## Maximum shift of a host atom and outward shift of the neighbours computed for mercury vacancies

The table lists the maximum shift of a host atom and outward shift of the neighbours of 9 mercury vacancies, calculated with PET-OMat-S in UPET 0.3.1.

| crystal | crystal structure | defect | max. shift of a host atom (Å) | mean outward shift of neighbours (Å) |
|---|---|---|---|---|
| Mg6HgSn | P4/mmm | Hg vacancy, cell of 31 atoms | 0.065 | 0.01 |
| CdHgS2 | P-4m2 | Hg vacancy, cell of 31 atoms | 0.147 | −0.10 |
| Zn2CdHgS4 | P3m1 | Hg vacancy, cell of 31 atoms | 0.163 | −0.15 |
| K4HgP2 | R-3m | Hg vacancy, cell of 27 atoms | 0.177 | −0.03 |
| MgZn2Hg3S6 | P3m1 | Hg vacancy (site 2 of 3), cell of 35 atoms | 0.187 | −0.17 |
| Mg2CdHgTe4 | Cm | Hg vacancy, cell of 31 atoms | 0.245 | −0.21 |
| HgCdTe2 | Cm | Hg vacancy (site 2 of 3), cell of 35 atoms | 0.267 | −0.26 |
| Hg2TeS | P6_3mc | Hg vacancy (next to 1 S and 3 Te), cell of 31 atoms | 0.349 | −0.30 |
| Hg2PBr | R3m | Hg vacancy (3-fold site), cell of 27 atoms | 0.913 | −0.21 |

The outward shift of the neighbours ranges from −0.30 Å for the Hg vacancy in Hg2TeS to 0.01 Å for the Hg vacancy in Mg6HgSn. The maximum shift of a host atom and the outward shift of the neighbours tend to move in opposite directions: a larger maximum shift of a host atom usually comes with a smaller outward shift of the neighbours. The tendency does not hold for the Hg vacancy in Hg2PBr and the Hg vacancy in HgCdTe2. Although the Hg vacancy in Hg2PBr has a larger maximum shift of a host atom (0.913 Å against 0.267 Å), its outward shift of the neighbours of −0.21 Å is larger than the −0.26 Å of the Hg vacancy in HgCdTe2.